# Worked example: defect formation energy and gap between filled and empty levels of point defects in crystals that contain tantalum

The table below lists the defect formation energy and gap between filled and empty levels of 7 point defects in crystals that contain tantalum, all calculated with PBE in CP2K.

| crystal | crystal structure | defect | defect formation energy (eV) | gap between filled and empty levels (eV) |
|---|---|---|---|---|
| Y2TaNbO8 | C2 | O vacancy (site 3 of 4), cell of 23 atoms | 6.33 | 0.86 |
| TaCuO3 | Cmcm | O vacancy (2-fold site), cell of 29 atoms | 5.37 | 1.32 |
| Ba2ScTaO6 | P4/mmm | Cu interstitial, cell of 31 atoms | 4.95 | 0.00 |
| ScTaO4 | Cmmm | Ta-on-Sc antisite, cell of 24 atoms | 3.28 | 0.00 |
| TaNbO5 | Pmm2 | Ta-on-Nb antisite, cell of 28 atoms | -0.98 | 2.01 |
| TaNbB2O8 | I-4m2 | Ta-on-Nb antisite, cell of 48 atoms | -1.16 | 2.90 |
| TaAsO5 | P4/nmm | Ta interstitial, cell of 29 atoms | -1.92 | 0.00 |

Looking down the defect formation energy column, the values run from -1.92 eV for the Ta interstitial in TaAsO5 up to 6.33 eV for the O vacancy in Y2TaNbO8. No clear tendency links the defect formation energies to the gaps between filled and empty levels of these crystals.